### Crystals of space group Cmmm: minimum optical phonon frequency and Debye temperature

Calculated with PET-MAD-S 1.6 in UPET, the minimum optical phonon frequency and Debye temperature of 10 crystals of space group Cmmm are collected in the table below. From the formula alone follows the mean atomic mass, which is therefore not a calculated quantity.

```
crystal    min. optical phonon at Γ (cm⁻¹)  mean atomic mass (u)  elastic Debye temperature (K)
InAg2Sn                              43.42                   112                          151.0
Ta2Nb2CN3                            79.78                    75                          506.5
W2MoO9                             −353.25                    51                          594.1
InWO4                               101.77                    60                          469.1
TiSeO4                             −418.14                    32                          573.2
TaNb3W4                              33.46                   149                          284.2
SiGeO4                              199.63                    27                          937.1
Al7Ag                               103.36                    37                          432.5
Ta3NbC4                             −28.48                    85                          484.7
TaNbMo4                             137.56                   110                          369.9
```

Between the minimum optical phonon frequency and the Debye temperature, no clear relation can be seen in these results. The highest minimum optical phonon frequency in the table belongs to SiGeO4 (199.63 cm⁻¹), the lowest to TiSeO4 (−418.14 cm⁻¹). The 4 crystals that contain oxygen have a mean minimum optical phonon frequency of −117.50 cm⁻¹, the others one of 61.52 cm⁻¹.

Phonon frequencies below zero in the table are imaginary frequencies written with a minus sign. They show that the structure, as given, is not stable.